Calculated minimum direct gap and ionisation energy of films that contain silicon

We calculated minimum direct gap and ionisation energy for 15 films that contain silicon with PBEsol. VASP 6.6.1 was used for all runs. The results are listed below.

```
crystal	crystal structure	film	minimum direct gap (eV)	ionisation energy (eV)
Li4SiGeO6(010)	Cm	9.5 Å	4.243	6.026
HfSiO4(100)	Pmn2_1	7.5 Å	3.410	6.207
SiGeO4(100)	P-42_1m	8.6 Å	2.973	8.419
MgSiO3(001)	C2/m	22.1 Å	2.796	6.080
SiC(11-20)	wurtzite	10.8 Å, H-capped	2.623	5.026
Zn2SiO4(110)	I-42d	12.4 Å	2.256	7.733
MgSiN2(110)	I-42d	4.9 Å	2.244	5.060
Si5Ge(11-20)	P3m1	3.9 Å, H-capped	2.038	5.039
Si3Sn(001)	Cmcm	4.0 Å, H-capped	1.987	5.031
SrSiN2(010)	P2_1/c	3.6 Å	1.547	3.252
Si2Ge(11-20)	P3m1	5.8 Å, H-capped	1.412	4.739
Si2Ge3Sn(010)	Cm	6.1 Å, H-capped	1.343	4.652
MgSiAs2(110)	I-42d	12.6 Å	0.963	5.271
Si3Ge(11-20)	R3m	11.6 Å, H-capped	0.822	4.534
HfSiC2(11-20)	R3m	11.5 Å	0.668	3.645
```

For SiGeO4(100) the ionisation energy is 8.419 eV, the highest value here. For SrSiN2(010) it is 3.252 eV, the lowest value. In most cases, the crystal with the higher ionisation energy also has the larger minimum direct gap.

The tendency does not hold for MgSiAs2(110) and SiC(11-20). Here MgSiAs2(110) has the higher ionisation energy, 5.271 eV against 5.026 eV, but a smaller minimum direct gap, 0.963 eV against 2.623 eV. The mean ionisation energy is 6.893 eV for crystals that contain oxygen, of which there are 5. For the rest it is 4.625 eV. Compare Li4SiGeO6(010) (ionisation energy 6.026 eV, minimum direct gap 4.243 eV) with MgSiO3(001) (ionisation energy 6.080 eV, minimum direct gap 2.796 eV). The ionisation energies are close, the minimum direct gaps clearly differ.